Using CP2K 2026.2 and LDA, we calculated the ionisation energy and mean nearest-neighbour distance for 15 sheets that contain bismuth, and the table shows the results.

| crystal | form | ionisation energy (eV) | mean nearest-neighbour distance (Å) |
|---|---|---|---|
| Bi2Sb4Te3Se6 | 2 layers | 5.3 | 2.861 |
| YBiI6 | single layer | 6.6 | 2.985 |
| Bi5SbTe9 | 2 layers | 5.2 | 3.054 |
| Sn2BiSb3Te8 | 2 layers | 4.9 | 3.027 |
| Bi3SbTe3Se3 | single layer | 5.4 | 2.892 |
| BiSbBr2O2 | single layer | 7.2 | 2.528 |
| BiSbBr6 | single layer | 7.0 | 2.809 |
| Bi3SbTeSe5 | single layer | 5.8 | 2.851 |
| Bi2Se2S | single layer | 6.0 | 2.847 |
| Bi3SbSe6 | single layer | 5.8 | 2.834 |
| Bi2Se3 | turned 180°, Se over Bi | 5.7 | 2.877 |
| Bi2Te2S | 2 layers | 5.3 | 2.956 |
| InBiTe2Se | single layer | 5.4 | 2.869 |
| GeBi2Te4 | 2 layers | 4.9 | 3.000 |
| Bi2Sb2Se5S | single layer | 5.6 | 2.805 |

The ionisation energy generally moves against the mean nearest-neighbour distance. Crystals with a larger mean nearest-neighbour distance mostly show a lower ionisation energy, even if not all of them do. Not every crystal fits. YBiI6 has a mean nearest-neighbour distance of 2.985 Å and Bi2Sb4Te3Se6 one of 2.861 Å, so the mean nearest-neighbour distance of YBiI6 is larger. Yet the ionisation energy of YBiI6 is higher: 6.6 eV against 5.3 eV. A further case involves Bi2Se2S and Bi2Sb2Se5S: although Bi2Se2S has the larger mean nearest-neighbour distance, 2.847 Å to the 2.805 Å of Bi2Sb2Se5S, the ionisation energy of Bi2Se2S is higher, 6.0 eV against 5.6 eV.